### Table of calculated cohesive energies for crystals of two elements

The table below lists the cohesive energies of 11 crystals of two elements, calculated at the PBE+D3(BJ) level with the unnamed plane-wave code. The mean atomic mass requires no calculation, as it is fixed by the chemical formula.

```
crystal              cohesive energy (eV/atom)  mean atomic mass (u)
Mo2N (I4_1/amd)                            6.8                  68.6
RuAl (CsCl type)                           6.2                  64.0
Ti3Al (P6_3/mmc)                           5.7                  42.6
CoSi2 (fluorite)                           5.6                  38.4
AlPd (CsCl type)                           5.0                  66.7
MgF2 (Pa-3)                                4.9                  20.8
Be5Au (F-43m)                              4.1                  40.3
AlCl3 (C2/m)                               3.7                  33.3
GaAs (Pa-3)                                3.4                  72.3
MgTe (P6_3/mmc)                            3.2                  76.0
Rb2S (antifluorite)                        2.8                  67.7
```

- Among the crystals in the table, Mo2N has the highest cohesive energy (6.8 eV/atom), whereas Rb2S has the lowest (2.8 eV/atom).
- Comparing the mean atomic mass with the cohesive energy, we find no clear trend in this table.
- While the mean atomic mass hardly differs between AlPd (66.7 u) and Rb2S (67.7 u), the cohesive energy does, being 5.0 eV/atom for the former and 2.8 eV/atom for the latter.